**Calculated ionisation energy and minimum direct gap of films that contain carbon**

This table summarizes ionisation energy and minimum direct gap of 16 films that contain carbon, as computed at the HSE06@PBE level with GPAW. Prior to these calculations, the geometries were relaxed using r2SCAN.

| crystal | crystal structure | film | ionisation energy (eV) | minimum direct gap (eV) |
|---|---|---|---|---|
| CO2(100) | P4_12_12 | 6.0 Å | 9.614 | 7.049 |
| MgC2(001) | I4/mmm | 8.4 Å | 7.686 | 4.059 |
| Ag2CO3(001) | P2_1/m | 9.8 Å | 7.294 | 2.616 |
| BaCSNCl(010) | P2_1/m | 4.6 Å | 7.168 | 5.368 |
| LiC(100) | Immm | 5.4 Å | 6.787 | 4.641 |
| CsCSN(100) | Pnma | 7.9 Å | 6.168 | 5.096 |
| LaCO(010) | C2/m | 4.0 Å | 5.837 | 5.219 |
| MgCd2C3N6(010) | C2/m | 10.3 Å | 5.742 | 3.608 |
| Al2CO(11-20) | P-6m2 | 8.6 Å | 5.728 | 3.578 |
| SiC(110) | zinc blende | 15.4 Å, H-capped | 5.638 | 2.639 |
| SrC2(110) | I4/mmm | 5.8 Å | 5.535 | 3.810 |
| Na2PdC2(11-20) | P-3m1 | 8.9 Å | 4.635 | 1.655 |
| MgAl2C2(10-11) | P-3m1 | 10.5 Å | 4.064 | 2.531 |
| K2PtC2(11-20) | P-3m1 | 7.8 Å | 3.361 | 1.159 |
| Cs2PtC2(11-20) | P-3m1 | 11.5 Å | 2.579 | 1.895 |
| Rb2PtC2(11-20) | P-3m1 | 5.5 Å | 1.839 | 1.838 |

Across the set, ionisation energy spans 1.839 eV (Rb2PtC2(11-20)) to 9.614 eV (CO2(100)). The data show a tendency for ionisation energy to be higher where minimum direct gap is larger. For LaCO(010) and Ag2CO3(001), the trend is reversed: 5.219 eV against 2.616 eV in minimum direct gap, but 5.837 eV against 7.294 eV in ionisation energy, so the ionisation energy of LaCO(010) is lower. A further exception is BaCSNCl(010): its minimum direct gap of 5.368 eV is larger than the 4.059 eV of MgC2(001), yet its ionisation energy of 7.168 eV is lower than that of MgC2(001) (7.686 eV).